Using PET-OMAD-S in UPET, lattice parameter a and density were calculated for 12 crystals with the fcc structure, and the table gives the results.

```
crystal	a (Å)	density (g/cm³)
Zr	4.46	6.8
Re	3.88	21.2
Mg	4.48	1.8
Cu	3.56	9.3
K	6.58	0.9
Pt	3.91	21.6
Hf	4.42	13.7
Sn	4.72	7.5
Ir	3.83	22.7
Ti	4.05	4.8
Rh	3.78	12.7
Mo	3.96	10.3
```

In most cases, the density is lower where the lattice parameter a is larger. Compare Pt with Cu: Pt has the larger lattice parameter a, 3.91 Å against 3.56 Å, and still its density (21.6 g/cm³) is higher than that of Cu (9.3 g/cm³). The lattice parameter a hardly separates Ir (3.83 Å) from Rh (3.78 Å). Their density, however, does: 22.7 g/cm³ for Ir and 12.7 g/cm³ for Rh.